**Summary of change in volume per atom and distance to the site's neighbours for point defects in crystals that contain arsenic**

We calculated the change in volume per atom and distance to the site's neighbours of 10 point defects in crystals that contain arsenic with SevenNet-l3i5, using SevenNet, and the results are given below.

<table>
<tr><th>crystal</th><th>crystal structure</th><th>defect</th><th>change in volume (%)</th><th>mean distance to neighbours (Å)</th></tr>
<tr><td>Ge3As4</td><td>P31c</td><td>S-doped, cell of 28 atoms</td><td>-0.6</td><td>2.46</td></tr>
<tr><td>CaAs2O6</td><td>P-31m</td><td>Si-doped, cell of 27 atoms</td><td>-1.6</td><td>1.81</td></tr>
<tr><td>GaAlAs2</td><td>R3m</td><td>Cd-doped, cell of 28 atoms</td><td>1.4</td><td>2.65</td></tr>
<tr><td>K3Li3AsP</td><td>R3m</td><td>Te-doped, cell of 32 atoms</td><td>3.1</td><td>2.65</td></tr>
<tr><td>Ga4As3P</td><td>Amm2</td><td>Si-doped, −1.5% biaxial strain in the (001) plane, cell of 32 atoms</td><td>-0.1</td><td>2.39</td></tr>
<tr><td>Ga2In3As3P2</td><td>R3m</td><td>16.7% Si</td><td>-0.5</td><td>2.54</td></tr>
<tr><td>In2SbAs</td><td>I-42d</td><td>S-doped, cell of 32 atoms</td><td>0.1</td><td>2.72</td></tr>
<tr><td>Ga2AsP</td><td>Cm</td><td>12.5% O, +2% biaxial strain in the (010) plane</td><td>-1.4</td><td>2.32</td></tr>
<tr><td>B6As</td><td>R-3m</td><td>4.17% C</td><td>-0.7</td><td>1.76</td></tr>
<tr><td>NaFeAs</td><td>P4/nmm</td><td>W-doped, cell of 24 atoms</td><td>0.3</td><td>2.74</td></tr>
</table>

Where the change in volume per atom was larger, the distance to the site's neighbours was usually larger too. Te-doped K3Li3AsP and W-doped NaFeAs went against this. Te-doped K3Li3AsP had the larger change in volume per atom, 3.1 % against 0.3 %, but its distance to the site's neighbours, 2.65 Å, was smaller than the 2.74 Å of W-doped NaFeAs. The distance to the site's neighbours ranged from 1.76 Å for B6As with 4.17% C to 2.74 Å for W-doped NaFeAs.